Films with (001) faces: surface energy and density of states near the Fermi level

We report the surface energy and density of states near the Fermi level of 9 films with (001) faces. The values were obtained from PBEsol calculations in VASP 6.6.1.

```
crystal       crystal structure    film  surface energy (J/m²)  DOS within 0.2 eV of the Fermi level (states/eV per atom)
HfNi(001)                  Cmcm   6.0 Å                    2.3                                                       1.03
ZrPt(001)                  Cmcm   6.4 Å                    2.1                                                       0.91
Al2Co(001)               I4/mmm  12.4 Å                    1.8                                                       0.79
TiNiSi(001)                Pnma  13.9 Å                    2.9                                                       0.70
MnSe(001)             rock salt  13.1 Å                    0.4                                                       0.63
Cu2Pt(001)               I4/mmm   9.8 Å                    1.9                                                       0.41
Pt2SiGe(001)             P2_1/c  11.0 Å                    1.5                                                       0.35
MgZn2(001)                 C2/c   7.2 Å                    0.6                                                       0.31
LiAg2(001)                 P2/m  20.7 Å                    0.9                                                       0.29
```

Across the table, the density of states near the Fermi level spans from 0.29 states/eV per atom for LiAg2(001) up to 1.03 states/eV per atom for HfNi(001). On the whole, the surface energy and the density of states near the Fermi level rise together, with a higher surface energy mostly matching a higher density of states near the Fermi level. The tendency does not hold for TiNiSi(001) and ZrPt(001). Although TiNiSi(001) has a higher surface energy, 2.9 J/m² compared with 2.1 J/m², its density of states near the Fermi level of 0.70 states/eV per atom is lower than the 0.91 states/eV per atom of ZrPt(001).